## Calculated outward shift of the neighbours, maximum gap near the Fermi level, defect formation energy and maximum atomic spin moment of strontium vacancies

The table below collects the outward shift of the neighbours, maximum gap near the Fermi level, defect formation energy and maximum atomic spin moment for 10 strontium vacancies. Every value comes from an r2SCAN calculation carried out in the unnamed plane-wave code.

```
crystal    crystal structure                                                                  defect  mean outward shift of neighbours (Å)  max. gap near the Fermi level (eV)  defect formation energy (eV)  max. spin moment of an atom (μB)
SrCa2F6               I4/mmm                                            Sr vacancy, cell of 35 atoms                                  0.09                                7.61                          15.0                               0.2
SrCaF4                P4/mmm                                            Sr vacancy, cell of 47 atoms                                  0.09                                7.46                          15.0                               0.2
SrCl2               fluorite                                            Sr vacancy, cell of 23 atoms                                  0.08                                5.79                          11.1                               0.2
Sr2HfSnO6               C2/m                                            Sr vacancy, cell of 29 atoms                                  0.24                                4.85                           9.9                               0.2
SrHfO3                  Pnma                                            Sr vacancy, cell of 39 atoms                                  0.19                                4.63                           9.8                               0.2
Sr4SnO6                 R-3c                              Sr vacancy (6-fold site), cell of 43 atoms                                  0.09                                3.64                           7.8                               0.1
SrMoO4                I4_1/a                                            Sr vacancy, cell of 23 atoms                                  0.11                                3.10                          11.9                               0.5
Sr2ZrTiO6               I4/m                                            Sr vacancy, cell of 39 atoms                                  0.12                                3.04                           9.6                               0.1
Sr3GeO5                P-43m                                            Sr vacancy, cell of 35 atoms                                  0.25                                2.59                           7.8                               0.9
Sr2TiO4                 Immm  Sr vacancy, −0.75% biaxial strain in the (100) plane, cell of 34 atoms                                  0.12                                2.08                           9.0                               0.7
```

For the 7 crystals that contain oxygen, the mean defect formation energy comes to 9.4 eV, against 13.7 eV for the other entries. The maximum gaps near the Fermi level and defect formation energies in the table broadly rise together, so that a crystal with a larger maximum gap near the Fermi level usually also has a higher defect formation energy. An example that runs the other way is the Sr vacancy in Sr2HfSnO6, whose maximum gap near the Fermi level of 4.85 eV is larger than the 3.10 eV of the Sr vacancy in SrMoO4, while its defect formation energy, 9.9 eV, is lower than the 11.9 eV found for the Sr vacancy in SrMoO4.

Only neutral defects are included, and their energies are stated for atoms exchanged with the pure elements.